The table lists c/a ratio, lattice parameter a and density for 6 crystals with the hcp structure. All values were calculated with r2SCAN in the unnamed code.

| crystal | c/a | a (Å) | density (g/cm³) |
|---|---|---|---|
| Sc | 1.559 | 3.33 | 3.00 |
| Y | 1.547 | 3.68 | 4.41 |
| Cd | 1.957 | 2.96 | 8.47 |
| Re | 1.618 | 2.76 | 21.04 |
| Be | 1.574 | 2.26 | 1.89 |
| Lu | 1.556 | 3.50 | 10.02 |

The density ranges from 1.89 g/cm³ for Be to 21.04 g/cm³ for Re. No clear link between c/a ratio and density appears here.